## Calculated electron affinity, band gap and ionisation energy of films with (001) faces that contain silicon

For 6 films with (001) faces that contain silicon, we report the electron affinity, band gap and ionisation energy as obtained from calculations with LDA, run in VASP 6.6.1.

```
crystal        crystal structure                    film  electron affinity (eV)  band gap (eV)  ionisation energy (eV)
SiGeO4(001)              P-42_1m                  11.1 Å                    5.55            1.1                    6.62
Si5S2O8(001)                   –   9 Å, S at the surface                    4.44            2.8                    7.20
Si(001)                  diamond         8.2 Å, H-capped                    3.90            1.3                    5.23
MgSiO3(001)                 Pnma                   7.1 Å                    3.51            3.5                    6.98
SiO2(001)               P4_32_12                  12.0 Å                    4.46            3.7                    8.16
Si5Se2O8(001)                  –  9 Å, Se at the surface                    4.47            2.2                    6.65
```

Among the crystals listed, the largest band gap belongs to SiO2(001) (3.7 eV) and the smallest band gap to SiGeO4(001) (1.1 eV). The ionisation energies and band gaps in the table broadly rise together, so that a crystal with a higher ionisation energy usually also has a larger band gap. An example that runs the other way is SiGeO4(001), whose ionisation energy of 6.62 eV is higher than the 5.23 eV of Si(001), while its band gap, 1.1 eV, is smaller than the 1.3 eV found for Si(001). SiGeO4(001) and Si5Se2O8(001) have nearly the same ionisation energy, 6.62 eV and 6.65 eV, but clearly different band gaps, 1.1 eV and 2.2 eV.